# Calculated change in volume per atom and distance to the site's neighbours of point defects in crystals that contain indium

Listed below are the change in volume per atom and distance to the site's neighbours of 12 point defects in crystals that contain indium, as calculated in the unnamed plane-wave code with r2SCAN.

```json
[
  {"crystal": "Al2Ga3InN6", "crystal structure": "Cm", "defect": "16.7% Ge", "change in volume (%)": 1.145, "mean distance to neighbours (Å)": 1.9132},
  {"crystal": "In2CdO4", "crystal structure": "spinel", "defect": "12.5% Ga", "change in volume (%)": -2.428, "mean distance to neighbours (Å)": 2.0333},
  {"crystal": "In2Si2O7", "crystal structure": "Fd-3m", "defect": "Cd-doped, cell of 44 atoms", "change in volume (%)": 0.558, "mean distance to neighbours (Å)": 2.1184},
  {"crystal": "ScAl2InN4", "crystal structure": "I-4", "defect": "Y-doped, cell of 32 atoms", "change in volume (%)": 1.514, "mean distance to neighbours (Å)": 2.2177},
  {"crystal": "InAs", "crystal structure": "wurtzite", "defect": "Zn-doped, cell of 48 atoms", "change in volume (%)": -1.072, "mean distance to neighbours (Å)": 2.4815},
  {"crystal": "Al2In2Sb3As", "crystal structure": "Pm", "defect": "P-doped, cell of 32 atoms", "change in volume (%)": -0.648, "mean distance to neighbours (Å)": 2.5337},
  {"crystal": "InCuTe2", "crystal structure": "I-42d", "defect": "25% Bi", "change in volume (%)": 1.453, "mean distance to neighbours (Å)": 2.7626},
  {"crystal": "AlInAs2", "crystal structure": "I-42d", "defect": "10% Pb", "change in volume (%)": 1.197, "mean distance to neighbours (Å)": 2.7875},
  {"crystal": "InPt7", "crystal structure": "Fm-3m", "defect": "Ag-doped, cell of 32 atoms", "change in volume (%)": -0.530, "mean distance to neighbours (Å)": 2.8072},
  {"crystal": "InCdSbTe", "crystal structure": "R3m", "defect": "Bi-doped, cell of 28 atoms", "change in volume (%)": 0.668, "mean distance to neighbours (Å)": 2.8826},
  {"crystal": "In2Pt", "crystal structure": "antifluorite", "defect": "6.25% Sn", "change in volume (%)": 1.554, "mean distance to neighbours (Å)": 2.9813},
  {"crystal": "Sc9ZrIn2", "crystal structure": "P4/mmm", "defect": "5.56% Hf", "change in volume (%)": -0.512, "mean distance to neighbours (Å)": 3.1686}
]
```

The change in volume per atom ranges from -2.428 % for In2CdO4 with 12.5% Ga to 1.554 % for In2Pt with 6.25% Sn. Within this table, the change in volume per atom and the distance to the site's neighbours show no clear relation to each other.